The table lists the transverse speed of sound and elastic constant C13 of 20 crystals of space group R3m, calculated with PBE in CP2K.

| crystal | transverse speed of sound (km/s) | C13 (GPa) |
|---|---|---|
| ScAlO3 | 5.0 | 137.88 |
| TaGaC2 | 2.8 | 91.17 |
| B2PN | 7.7 | 68.03 |
| MgGeN2 | 4.0 | 54.00 |
| CdZnS2 | 2.3 | 39.17 |
| Al4AsP3 | 4.2 | 38.25 |
| Ge3C | 3.2 | 36.50 |
| CdPbTeSe | 1.6 | 33.11 |
| ZnCdSe2 | 1.9 | 32.46 |
| InBSbP | 2.9 | 30.60 |
| GePb2C | 1.6 | 29.74 |
| In2AsP | 2.4 | 28.94 |
| AlBSb2 | 3.0 | 28.77 |
| Al4Sb3As | 2.8 | 26.24 |
| SiGe9 | 3.1 | 24.91 |
| SiGe7Sn2 | 2.7 | 24.29 |
| InAlSb2 | 2.2 | 21.36 |
| Bi5Sb3 | 1.4 | 18.81 |
| CsRbICl | 1.3 | 7.98 |
| ScAuTe2 | 0.9 | 2.41 |

Broadly, elastic constant C13 and transverse speed of sound rise together, so a higher elastic constant C13 usually means a higher transverse speed of sound. The trend fails for CdZnS2 against SiGe9. With the higher elastic constant C13 (39.17 GPa against 24.91 GPa), CdZnS2 has the lower transverse speed of sound (2.3 km/s against 3.1 km/s).

The 3 crystals that contain boron average 4.5 km/s in transverse speed of sound, the others 2.6 km/s. The transverse speed of sound ranges from 0.9 km/s for ScAuTe2 to 7.7 km/s for B2PN.